For 20 crystals that contain silicon, the table gives elastic constant C13, volume per atom and density. Everything in it was computed with GFN1-xTB in tblite.

\begin{tabular}{lrrrr}
\hline
crystal & structure & C13 (GPa) & volume per atom (Å³) & density (g/cm³) \\
\hline
SiC4 & R-3m & 166.2 & 7.681 & 3.292 \\
HfSi4PbN8 & R3m & 103.4 & 10.531 & 6.871 \\
TaSi5C6 & P3m1 & 88.7 & 11.709 & 4.650 \\
ZrSi5C6 & P31m & 103.8 & 11.994 & 3.504 \\
Co6NiPtSi8 & R3 & 122.1 & 12.108 & 7.132 \\
Si2PbN4 & I-42d & 104.2 & 12.535 & 6.044 \\
ZrSi3C4 & P3m1 & 79.1 & 12.634 & 3.672 \\
Si5Ge3PbC3 & P3m1 & 63.4 & 17.706 & 4.701 \\
SiGe & NiAs type & 77.9 & 18.626 & 4.489 \\
ZrSi3Ge3C & P3m1 & 47.5 & 20.898 & 4.026 \\
Si2Ge & P3m1 & 45.3 & 22.722 & 3.138 \\
SiGe & wurtzite & 39.8 & 23.157 & 3.611 \\
Si5Sn & P31m & 44.7 & 23.317 & 3.076 \\
SiGe3 & P-4m2 & 54.4 & 23.718 & 4.305 \\
Si4Ge5Sn & I-4m2 & 57.3 & 23.977 & 4.115 \\
SiGe7 & P3m1 & 38.7 & 24.028 & 4.635 \\
Si5Ge3Sn2 & R3m & 44.5 & 24.600 & 4.021 \\
Si2Sn & I-4m2 & 60.8 & 25.142 & 3.850 \\
Si9GeSn6 & R3m & 55.0 & 26.051 & 4.134 \\
Si2GeSn3 & I-4m2 & 54.8 & 27.733 & 4.839 \\
\hline
\end{tabular}

Crystals with a higher elastic constant C13 mostly have a smaller volume per atom, though not in every case. One exception is Si9GeSn6 compared with SiGe (wurtzite): the elastic constant C13 of Si9GeSn6 is higher (55.0 GPa against 39.8 GPa), but its volume per atom is larger, at 26.051 Å³ against 23.157 Å³. SiC4 has the highest elastic constant C13 in the table (166.2 GPa), and SiGe7 has the lowest elastic constant C13 (38.7 GPa).